**Table of mean nearest-neighbour distance and work function, films that contain nitrogen**

This entry records calculated mean nearest-neighbour distance and work function for 13 films that contain nitrogen. All values were obtained with PBEsol as implemented in VASP.

```
crystal          crystal structure    film  mean nearest-neighbour distance (Å)  work function (eV)
TaNbN2(100)                   Imm2   7.3 Å                               2.1301               4.302
ZrN(001)                 rock salt   4.6 Å                               2.2199               2.623
ZrRuN2(11-20)                 R-3m   4.9 Å                               2.1167               4.082
TiNbCN(110)                 P4/mmm   6.5 Å                               2.1019               3.400
TaWN2(100)                    Imm2   7.2 Å                               2.1169               4.578
YSc3In2N6(100)                C2/m   4.9 Å                               2.1799               4.230
NbN(11-20)                 WC type   8.8 Å                               2.1415               4.142
TiN(001)                 rock salt  18.9 Å                               2.0661               2.973
Ti2TaWN2(110)                 P4mm   4.3 Å                               2.0013               3.912
MgGaN(100)                  P4/nmm   6.3 Å                               1.9117               3.713
Ta2MoCN2(010)                 Amm2   9.1 Å                               2.0179               4.446
TaMoN2(100)                   Imm2   5.8 Å                               2.0557               3.864
Zr2Hf3TiN6(100)               C2/m   4.7 Å                               2.1446               3.399
```

ZrN(001) shows the largest mean nearest-neighbour distance, 2.2199 Å, whereas MgGaN(100) shows the smallest, 1.9117 Å. The work function and the mean nearest-neighbour distance do not appear to be related in any clear way here.